# Films with (110) faces and their calculated band gap and electron affinity

Each row is one of 9 films with (110) faces, and the columns give the band gap and electron affinity. The numbers are calculated, using r2SCAN as implemented in VASP. We took the structures as relaxed with PBE and did not relax them again.

```
crystal         crystal structure                     film  band gap (eV)  electron affinity (eV)
K2SiF6(110)                 Fm-3m                    5.8 Å           7.80                   0.932
BN(110)               zinc blende                    9.0 Å           2.90                   4.013
SiC(110)              zinc blende         14.0 Å, H-capped           2.05                   3.215
Sn(110)                   diamond          4.7 Å, H-capped           1.50                   3.607
Si(110)                   diamond         13.6 Å, H-capped           1.15                   3.672
GaAs(110)                       –  10 Å, As at the surface           1.13                   4.074
Ga5Sb2As3(110)                  –  10 Å, Sb at the surface           0.61                   4.075
GaSb(110)             zinc blende                   17.6 Å           0.60                   4.071
InAs(110)             zinc blende                   17.5 Å           0.60                   4.489
```

- Roughly speaking, the crystals with the larger band gap are the ones with the smaller electron affinity, though there are exceptions.
- Not every pair fits. For BN(110) the band gap is 2.90 eV and for Sn(110) it is 1.50 eV, so BN(110) is ahead there. Its electron affinity, however, is larger: 4.013 eV for BN(110), 3.607 eV for Sn(110).
- The 3 crystals that contain silicon have a mean band gap of 3.67 eV. For the rest, the mean is 1.22 eV.